## Table of maximum atomic spin moment and gap between filled and empty levels for point defects in crystals that contain aluminium

Listed below are 6 point defects in crystals that contain aluminium. Their maximum atomic spin moment and gap between filled and empty levels were calculated in GPAW with PBE+D3(BJ). Geometries come from a relaxation with PBE.

```
crystal   crystal structure                                             defect  max. spin moment of an atom (μB)  gap between filled and empty levels (eV)
Al2SeS                    –                   P-doped, sheet, cell of 36 atoms                              0.18                                      0.40
GaAlN2                 P3m1         Al vacancy (site 2 of 3), cell of 47 atoms                              0.26                                      0.31
AlGa5As6                 R3  As-on-Ga antisite (site 3 of 3), cell of 48 atoms                              0.00                                      0.03
AlInO3             P6_3/mmc                       Al vacancy, cell of 29 atoms                              0.34                                      0.00
AlGa5N6                P31m                  Al interstitial, cell of 37 atoms                              0.14                                      0.00
Al8AsP7                Pmm2   P-on-Al antisite (site 1 of 6), cell of 32 atoms                              0.00                                      0.00
```

Gap between filled and empty levels and maximum atomic spin moment show no clear relation in this table.